**Exercise: band gap and formation energy across crystals of space group Cmmm that contain silicon**

Here 10 crystals of space group Cmmm that contain silicon are compared by their band gap and formation energy, each value calculated with PBE as implemented in ABINIT.

| crystal | band gap (eV) | formation energy (eV/atom) |
|---|---|---|
| TiVSi2 | 0.000 | −0.400 |
| ZrTiSi2 | 0.000 | −0.512 |
| SiGeSn2O8 | 1.095 | −1.725 |
| ZrSiO4 | 1.401 | −2.776 |
| SiSn3O8 | 0.962 | −1.742 |
| TiNbSi2 | 0.000 | −0.426 |
| HfTiSi2 | 0.000 | −0.461 |
| HfSiO4 | 1.884 | −2.853 |
| TiTaSi2 | 0.000 | −0.373 |
| SnSiO4 | 1.833 | −1.942 |

As a rule, though not without exceptions, a higher formation energy goes with a smaller band gap in this table. Against the tendency, SiGeSn2O8 combines a higher formation energy than SiSn3O8 (−1.725 eV/atom against −1.742 eV/atom) with a band gap that is larger (1.095 eV against 0.962 eV).